Crystals of space group P-6m2: density and volume per atom

The density and volume per atom of 12 crystals of space group P-6m2 were calculated with the unnamed plane-wave code at the PBE level and are collected in the table. The mean atomic mass is not a calculated result but follows from the formula.

```
crystal   mean atomic mass (u)  density (g/cm³)  volume per atom (Å³)
BaTlN                   118.57              6.2                  31.7
LuHfF                   124.15              8.4                  24.4
Ge                       72.63              5.1                  23.9
Ga2S                     57.17              4.3                  22.3
Si3B4                    18.21              1.6                  18.5
Ta2Si2Ge                 98.14              9.2                  17.7
AlCu2                    51.36              6.5                  13.2
Be7S                     11.89              1.5                  13.2
FeCo2                    57.90              8.6                  11.2
AlO2                     19.66              3.3                   9.9
Ti4NO3                   31.68              5.4                   9.8
LiB2                      9.52              2.1                   7.7
```

Ta2Si2Ge has the highest density in the table (9.2 g/cm³), and Be7S the lowest density (1.5 g/cm³). On the whole, the density is higher where the mean atomic mass is higher. Not every pair fits. BaTlN has a mean atomic mass of 118.57 u and FeCo2 one of 57.90 u, yet the density of BaTlN (6.2 g/cm³) is lower than that of FeCo2 (8.6 g/cm³). Although its atoms are heavier, BaTlN is the less dense of the two. Its volume per atom is 31.7 Å³, against 11.2 Å³ for FeCo2.